Films with (110) faces that contain cobalt: mean nearest-neighbour distance, net spin moment per atom and surface energy

The table lists the mean nearest-neighbour distance, net spin moment per atom and surface energy of 13 films with (110) faces that contain cobalt, as calculated with PBEsol in VASP.

\begin{tabular}{lrrrrr}
\hline
crystal & crystal structure & film & mean nearest-neighbour distance (Å) & net moment per atom (μB) & surface energy (J/m²) \\
\hline
HfCo(110) & CsCl type & 8.8 Å & 2.5617 & 0.00 & 1.817 \\
Al2CoAg(110) & P4mm & 4.5 Å & 2.4427 & 0.00 & 1.280 \\
InCo(110) & CsCl type & 13.0 Å & 2.6251 & 0.03 & 1.344 \\
AlCoNiRu(110) & F-43m & 6.1 Å & 2.4240 & 0.36 & 2.402 \\
CoCuAg2(110) & P4mm & 3.8 Å & 2.4538 & 0.42 & 1.398 \\
MnAl2Co(110) & P4/mmm & 5.9 Å & 2.4379 & 0.80 & 2.329 \\
CoNiPt2(110) & Pmmm & 6.4 Å & 2.5685 & 0.87 & 2.056 \\
Co2Ag(110) & I4/mmm & 5.7 Å & 2.4091 & 1.19 & 1.880 \\
InFeCo2(110) & Heusler & 8.3 Å & 2.4241 & 1.28 & 1.854 \\
AlFe2Co(110) & P4/mmm & 5.7 Å & 2.3947 & 1.54 & 2.355 \\
Co5Pd(110) & P4/mmm & 3.6 Å & 2.3309 & 1.58 & 2.522 \\
Mn2CoNi(110) & P4/mmm & 8.1 Å & 2.3858 & 2.05 & 2.403 \\
FeCo(110) & CsCl type & 5.9 Å & 2.3863 & 2.21 & 2.651 \\
\hline
\end{tabular}

With 2.651 J/m², the surface energy of FeCo(110) is the highest in the table. That of Al2CoAg(110), 1.280 J/m², is the lowest. A higher surface energy is in general accompanied by a smaller mean nearest-neighbour distance. An exception is formed by CoNiPt2(110) and Al2CoAg(110): CoNiPt2(110) has the higher surface energy (2.056 J/m² against 1.280 J/m²), yet its mean nearest-neighbour distance is larger (2.5685 Å against 2.4427 Å). Crystals that contain silver, 3 in number, average 1.519 J/m² in surface energy, while the remaining crystals average 2.173 J/m².